**A table of band gap, density of states near the Fermi level and volume per atom for crystals that contain aluminium**

Using LDA in CP2K, we calculated the band gap, density of states near the Fermi level and volume per atom of 7 crystals that contain aluminium, and the results are listed below. Unlike the other columns, the mean atomic mass comes straight from the formula rather than from the calculations.

| crystal | structure | band gap (eV) | DOS within 0.2 eV of the Fermi level (states/eV per atom) | mean atomic mass (u) | volume per atom (Å³) |
|---|---|---|---|---|---|
| AlCu | P2/m | 0.00 | 0.32 | 45 | 12.8 |
| Al2Ga3As3N2 | R3m | 0.00 | 0.07 | 52 | 17.1 |
| TiAl6Ni | C2/m | 0.00 | 0.39 | 34 | 14.2 |
| AlCu | R-3m | 0.00 | 0.30 | 45 | 12.9 |
| Al2Bi2Te3 | R-3m | 0.00 | 0.25 | 122 | 28.2 |
| AlIn4Sb4As | P4mm | 0.00 | 0.45 | 105 | 26.3 |
| AlB3As2N2 | Imm2 | 0.00 | 0.04 | 30 | 14.5 |

Crystals with a higher mean atomic mass tend to have a larger volume per atom as well, though there are exceptions. Exceptions exist. For AlCu (P2/m), the mean atomic mass is 45 u and the volume per atom 12.8 Å³, for AlB3As2N2 they are 30 u and 14.5 Å³, so the mean atomic mass of AlCu (P2/m) is higher while its volume per atom is smaller. The table spans volume per atom values from 12.8 Å³ for AlCu (P2/m) up to 28.2 Å³ for Al2Bi2Te3.

Band gaps from LDA usually come out smaller than measured ones.